What follows are the calculated mean nearest-neighbour distance and maximum zone-centre phonon frequency without LO shift of 7 crystals of three elements. The method was PET-MAD-S 1.6, and the program was UPET 0.3.1.

| crystal | structure | mean nearest-neighbour distance (Å) | max. phonon at Γ, no LO shift (cm⁻¹) |
|---|---|---|---|
| Ge4Te3Se | Cm | 2.71 | 186.1 |
| AlCuAu2 | I-4m2 | 2.71 | 216.6 |
| TiTaSi2 | Cmmm | 2.57 | 389.3 |
| TaNb5P6 | Imm2 | 2.54 | 383.0 |
| HfRuN2 | P-6m2 | 2.20 | 650.2 |
| Sc5GaN6 | Amm2 | 2.08 | 687.7 |
| LiInC12 | P6/mmm | 1.64 | 1261.8 |

At the top of the maximum zone-centre phonon frequency without LO shift scale sits LiInC12, with 1261.8 cm⁻¹. At the bottom sits Ge4Te3Se, with 186.1 cm⁻¹. As a rule, the mean nearest-neighbour distance is smaller where the maximum zone-centre phonon frequency without LO shift is higher. Compare TiTaSi2 with TaNb5P6. The maximum zone-centre phonon frequency without LO shift is 389.3 cm⁻¹ for TiTaSi2 and 383.0 cm⁻¹ for TaNb5P6. The mean nearest-neighbour distance is 2.57 Å for TiTaSi2 and 2.54 Å for TaNb5P6. So TiTaSi2 has the higher maximum zone-centre phonon frequency without LO shift but the larger mean nearest-neighbour distance.